## Computed lattice parameter a, density and density of states near the Fermi level of selected crystals of space group Pmc2_1 that contain nickel

The table lists the lattice parameter a, density and density of states near the Fermi level of 7 crystals of space group Pmc2_1 that contain nickel, calculated with PBE in Quantum ESPRESSO 7.5. The mean atomic mass is not a calculated result but follows directly from the chemical formula.

<table>
<tr><th>crystal</th><th>a (Å)</th><th>mean atomic mass (u)</th><th>density (g/cm³)</th><th>DOS within 0.2 eV of the Fermi level (states/eV per atom)</th></tr>
<tr><td>YHfCoNi</td><td>4.225</td><td>96.3</td><td>8.968</td><td>0.8</td></tr>
<tr><td>AlNi2As</td><td>3.598</td><td>54.8</td><td>6.684</td><td>0.4</td></tr>
<tr><td>CoNiSiGe</td><td>3.264</td><td>54.6</td><td>7.115</td><td>0.4</td></tr>
<tr><td>CoNiSi2</td><td>3.135</td><td>43.4</td><td>6.038</td><td>0.3</td></tr>
<tr><td>NiIrSi2</td><td>3.309</td><td>76.8</td><td>9.512</td><td>0.3</td></tr>
<tr><td>NiPdSi2</td><td>3.396</td><td>55.3</td><td>6.740</td><td>0.3</td></tr>
<tr><td>NiPtSi2</td><td>3.499</td><td>77.5</td><td>9.309</td><td>0.2</td></tr>
</table>

Among the listed crystals, the lattice parameter a is largest for YHfCoNi (4.225 Å) and smallest for CoNiSi2 (3.135 Å). A larger lattice parameter a is mostly accompanied by a higher mean atomic mass in this table. AlNi2As and NiIrSi2 do not follow this trend. AlNi2As has the larger lattice parameter a (3.598 Å against 3.309 Å), but its mean atomic mass is lower (54.8 u against 76.8 u).